# Calculated layer spacing, mean nearest-neighbour distance, band gap and energy above the bulk for sheets that contain selenium

The table below lists layer spacing, mean nearest-neighbour distance, band gap and energy above the bulk for 8 sheets that contain selenium. All values are calculated, using LDA in CP2K.

| crystal | form | layer spacing (Å) | mean nearest-neighbour distance (Å) | band gap (eV) | energy above the bulk (J/m²) |
|---|---|---|---|---|---|
| Bi2Sb2Te5Se | 2 layers | 9.918 | 2.95 | 0.42 | 0.30 |
| SnSb2Te2Se2 | 2 layers | 13.326 | 2.91 | 0.00 | 0.38 |
| InSbSe3 | 2 layers | 9.124 | 2.74 | 0.38 | 0.27 |
| GaTlSeS | 3 layers | 7.917 | 2.50 | 0.00 | 0.21 |
| TiSn2Se2S4 | 2 layers | 5.718 | 2.49 | 0.00 | 0.23 |
| AlSe | 5 layers | 5.362 | 2.44 | 1.19 | 0.17 |
| CuSe | 3 layers | 6.405 | 2.39 | 0.00 | 0.29 |
| Ga2SeS | 2 layers | 7.747 | 2.38 | 1.66 | 0.16 |

SnSb2Te2Se2 has the highest energy above the bulk, at 0.38 J/m². Ga2SeS has the lowest, at 0.16 J/m². Crystals with a larger mean nearest-neighbour distance mostly have a higher energy above the bulk as well. It's a tendency, not a rule. CuSe and GaTlSeS are a counterexample. With 2.50 Å against 2.39 Å, GaTlSeS has the larger mean nearest-neighbour distance. But its energy above the bulk is lower: 0.21 J/m², against 0.29 J/m² for CuSe. Compare CuSe and Ga2SeS. Their mean nearest-neighbour distances are close, 2.39 Å and 2.38 Å. Their energies above the bulk, 0.29 J/m² and 0.16 J/m², are clearly apart. Of these crystals, 3 contain antimony. Their mean energy above the bulk is 0.32 J/m², against 0.21 J/m² for the rest.